Below are band gap and net spin moment per atom for 9 crystals that contain fluorine. The values come from r2SCAN calculations run in Quantum ESPRESSO. The crystal structures were relaxed beforehand with PBE. Unlike the other columns, the mean atomic mass needs no calculation. The formula fixes it.

| crystal | structure | mean atomic mass (u) | band gap (eV) | net moment per atom (μB) |
|---|---|---|---|---|
| LiMnF3 | R-3 | 23.77 | 3.6 | 1.0 |
| LiMnF3 | P6_322 | 23.77 | 3.4 | 1.0 |
| LiMnF3 | Pccn | 23.77 | 3.3 | 1.0 |
| LiMnF3 | R-3c | 23.77 | 2.9 | 1.0 |
| MgMn3F8 | Immm | 28.43 | 3.4 | 0.4 |
| CoF3 | R-3c | 28.98 | 0.0 | 1.0 |
| MnZnCo2F8 | Pm | 32.51 | 1.6 | 0.9 |
| ZnCo3F8 | P2/m | 32.85 | 1.5 | 0.8 |
| K2CoAgF6 | Fm-3m | 35.90 | 0.0 | 0.4 |

Averaged over the 4 crystals that contain cobalt, the band gap comes to 0.8 eV. Over the others it comes to 3.3 eV. Mostly, the band gap is smaller in crystals whose mean atomic mass is higher. The tendency does not always hold. For MgMn3F8, the mean atomic mass is higher than for LiMnF3 (R-3c) (28.43 u against 23.77 u), and still its band gap is larger (3.4 eV against 2.9 eV).